### Crystals that contain sulfur: band gap, effective electron mass, density and mean nearest-neighbour distance

The following table covers 10 crystals that contain sulfur. The band gap, effective electron mass, density and mean nearest-neighbour distance given there were calculated in VASP 6.6.1 with PBE. The calculations do not establish that all of these crystals can be made. Some of them have so far been described only on paper.

| crystal | band gap (eV) | electron mass (mₑ) | density (g/cm³) | mean nearest-neighbour distance (Å) |
|---|---|---|---|---|
| Mg2Cd4TeS5 (P3m1) | 0.36 | 0.1 | 4.073 | 2.541 |
| BaSnS3 (P6_3/mmc) | 0.44 | 0.6 | 4.376 | 2.755 |
| Ge8Sn4Te8SeS3 (P3m1) | 0.55 | 0.3 | 5.609 | 2.814 |
| TiPbS3 (Amm2) | 0.61 | 0.7 | 4.929 | 2.377 |
| KNbAg2S4 (I-42m) | 0.91 | 0.5 | 3.801 | 2.478 |
| Cd2PbSe2S (I-4m2) | 1.05 | 0.3 | 5.415 | 2.692 |
| LaInS3 (P3m1) | 1.39 | 0.3 | 4.155 | 2.726 |
| Zn3CdS4 (R3m) | 1.46 | 0.2 | 4.196 | 2.377 |
| CaPbS2 (R-3m) | 1.75 | 0.3 | 5.120 | 2.903 |
| MgAl2In2CdS8 (Imm2) | 1.85 | 0.5 | 3.741 | 2.485 |

The band gap is largest for MgAl2In2CdS8 and smallest for Mg2Cd4TeS5, at 1.85 eV and 0.36 eV. I see no clear relation between the band gap and the density in this table.